### Volumes per atom in crystals that contain cadmium from calculations

This table lists the volumes per atom of 9 crystals that contain cadmium. The values were calculated with PBEsol in Quantum ESPRESSO. The mean atomic mass depends only on the chemical formula. It is therefore not a calculated property.

```
crystal           volume per atom (Å³)  mean atomic mass (u)
CdHg2Te3 (P3m1)                 34.660                 149.4
Cd5Te4S (R3m)                   32.337                 110.5
CdPb3Te4 (Imma)                 31.838                 155.6
CdHg2Se3 (Imm2)                 28.710                 125.1
CdHg3S4 (R3m)                   25.299                 105.3
Zn2Cd4Se3S3 (Pc)                24.446                  76.1
Zn2Cd (P6/mmm)                  16.898                  81.1
CdHgO2 (R-3m)                   16.358                  86.2
Cd3BN3 (P4/mmm)                 13.268                  55.7
```

- The largest volume per atom in the table belongs to CdHg2Te3 (34.660 Å³). The smallest volume per atom belongs to Cd3BN3 (13.268 Å³).
- Most crystals with a larger volume per atom also show a higher mean atomic mass. This does not have to hold for every pair.
- One exception can be seen when Zn2Cd4Se3S3 is compared with CdHgO2. Zn2Cd4Se3S3 has the larger volume per atom, 24.446 Å³ against 16.358 Å³. But its mean atomic mass is lower, 76.1 u against 86.2 u.
- In volume per atom, Cd5Te4S and CdPb3Te4 are very close, at 32.337 Å³ and 31.838 Å³. In mean atomic mass, they are far apart, at 110.5 u and 155.6 u.
- The mean volume per atom differs between two groups. It is 32.945 Å³ for the 3 crystals that contain tellurium. It is 20.830 Å³ for the others.